### The maximum atomic spin moments of crystals that contain titanium

Listed below are the maximum atomic spin moments of 10 crystals that contain titanium, as calculated in the unnamed plane-wave code with HSE06. Prior to these calculations, the crystal structures were relaxed with PBEsol. The mean atomic mass listed in the table is not a result of the calculations but follows directly from the chemical formula.

```
crystal	mean atomic mass (u)	max. spin moment of an atom (μB)
TiVO4 (Pmc2_1)	27.1	0.772
TiV3O8 (P2/m)	27.4	0.854
TiNbO4 (P-4m2)	34.1	0.581
TiCr2S4 (C2/m)	40.0	2.771
GdY3Ti4O12 (Pm)	40.4	6.953
Hf2TiVO8 (Pmm2)	48.6	0.835
Hf2TiVO8 (C222)	48.6	0.811
Hf2TiTaO8 (Pm)	59.5	0.682
CaTiAsBr (Pmm2)	60.7	1.562
TiNb2VSe8 (Cm)	76.4	1.723
```

The mean atomic mass does not appear to follow the maximum atomic spin moment in any consistent way across this set of crystals. Of the crystals in the table, GdY3Ti4O12 has the largest maximum atomic spin moment (6.953 μB) and TiNbO4 the smallest (0.581 μB).